Calculated values of volume per atom, minimum direct gap and effective electron mass for crystals of space group Amm2

The following table reports calculated volume per atom, minimum direct gap and effective electron mass for 13 crystals of space group Amm2, obtained with PBE in GPAW 26.7.0.

| crystal | volume per atom (Å³) | minimum direct gap (eV) | electron mass (mₑ) |
|---|---|---|---|
| Si14GeSn | 21.5 | 0.630 | 0.28 |
| Ag4SeS | 23.7 | 0.695 | 0.27 |
| Zn3CdTe4 | 30.9 | 0.833 | 0.07 |
| WMoO6 | 14.5 | 1.631 | 0.48 |
| PbTiO3 | 13.1 | 2.590 | 0.99 |
| BaZr2PbO6 | 15.0 | 3.816 | 0.66 |
| MgTa2SnO8 | 14.1 | 2.378 | 1.04 |
| BaCaTi2O6 | 12.7 | 2.620 | 0.80 |
| HfGeO3 | 14.3 | 3.050 | 0.58 |
| Na4SeS | 22.2 | 1.380 | 0.20 |
| CaZn3O4 | 14.2 | 1.245 | 0.23 |
| Ga3AlAs4 | 23.9 | 0.439 | 0.03 |
| Ta2NbVO10 | 16.7 | 1.914 | 1.25 |

A larger minimum direct gap is, for most of the crystals, accompanied by a larger effective electron mass. Comparing BaZr2PbO6 and Ta2NbVO10 shows a deviation from this behaviour, since BaZr2PbO6 combines a larger minimum direct gap (3.816 eV against 1.914 eV) with an effective electron mass that is smaller (0.66 mₑ against 1.25 mₑ). A further exception concerns HfGeO3 and MgTa2SnO8: HfGeO3 has the larger minimum direct gap (3.050 eV against 2.378 eV), yet its effective electron mass of 0.58 mₑ is smaller than the 1.04 mₑ found for MgTa2SnO8. Of all entries, the minimum direct gap is largest for BaZr2PbO6, at 3.816 eV, and smallest for Ga3AlAs4, at 0.439 eV.

Volumes calculated with PBE usually exceed measured values by a small margin, and the densities are correspondingly slightly too low.